Each row gives maximum shift of a host atom, defect formation energy and outward shift of the neighbours for one of 15 point defects in crystals that contain potassium. The values come from PBEsol calculations in the unnamed plane-wave code.

| crystal | crystal structure | defect | max. shift of a host atom (Å) | defect formation energy (eV) | mean outward shift of neighbours (Å) |
|---|---|---|---|---|---|
| K2Mg3Ga3 | R3m | Mg vacancy (next to 4 Ga, 4 K and 6 Mg), cell of 31 atoms | 0.508 | 0.072 | 0.0 |
| K2AuBr4 | P4/mmm | Br vacancy, cell of 27 atoms | 0.362 | 1.185 | -0.1 |
| KClO3 | R3m | O vacancy, cell of 44 atoms | 0.252 | 1.236 | -0.1 |
| KCd4P3 | R-3m | P-on-Cd antisite (3-fold site), −3% biaxial strain in the (0001) plane, cell of 32 atoms | 0.182 | 1.315 | -0.1 |
| KLaZnH6 | P3m1 | K vacancy, cell of 53 atoms | 0.108 | 2.021 | 0.0 |
| K4ZnP2 | R-3m | P vacancy, +1% biaxial strain in the (0001) plane, cell of 27 atoms | 0.384 | 2.483 | -0.4 |
| K2ZrSb2S6 | P-3 | Sb vacancy, cell of 32 atoms | 0.543 | 2.497 | 0.3 |
| KBi2SbO6 | R3 | K vacancy, cell of 39 atoms | 0.272 | 3.406 | 0.0 |
| KLaTaFeO6 | P4mm | O vacancy (site 4 of 4), cell of 29 atoms | 0.312 | 3.480 | -0.2 |
| K3NbO8 | I-42m | K vacancy (12-fold site), cell of 23 atoms | 0.123 | 3.948 | 0.1 |
| K4Br3Cl | Im-3m | K vacancy, cell of 31 atoms | 0.237 | 4.107 | 0.1 |
| K2BrCl | P4/mmm | K vacancy (next to 2 Br and 4 Cl), cell of 31 atoms | 0.188 | 5.097 | 0.1 |
| KFeF3 | I4/mcm | F vacancy (site 2 of 2), cell of 29 atoms | 0.149 | 5.113 | -0.1 |
| KLiTa2O6 | R3 | O vacancy (4-fold site), cell of 29 atoms | 0.880 | 6.083 | 0.1 |
| KLi4NbO5 | P-1 | Li-on-Nb antisite, cell of 44 atoms | 0.414 | 12.403 | 0.0 |

We find no clear trend of the outward shift of the neighbours with the maximum shift of a host atom in this set. The O vacancy in KLiTa2O6 and the K vacancy in KLaZnH6 mark the two ends of the maximum shift of a host atom range. The value is 0.880 Å for the O vacancy in KLiTa2O6 and 0.108 Å for the K vacancy in KLaZnH6.

The defects are neutral. Their energies are for atoms exchanged with the pure elements.